Band gap and volume per atom of selected crystals of space group R-3m

For 8 crystals of space group R-3m, the band gap and volume per atom given below were computed with Quantum ESPRESSO at the rVV10 level. The mean atomic mass requires no calculation and is obtained from the chemical formula.

```
crystal     band gap (eV)  mean atomic mass (u)  volume per atom (Å³)
CdCl2                3.02                  61.1                25.000
PbI2                 2.02                 153.7                42.685
LiLaBr4              1.80                  77.6                28.618
Ge3SnI8              1.67                 112.6                37.797
BP                   0.90                  20.9                12.013
AlP                  0.79                  29.0                21.684
PbAs2Te2O2           0.47                  92.0                21.819
InP                  0.28                  72.9                26.906
```

With some exceptions, the crystals with a higher mean atomic mass also show a larger volume per atom. One departure from the trend concerns PbAs2Te2O2 and InP: the mean atomic mass of PbAs2Te2O2 is higher (92.0 u versus 72.9 u), yet its volume per atom (21.819 Å³) is smaller than that of InP (26.906 Å³).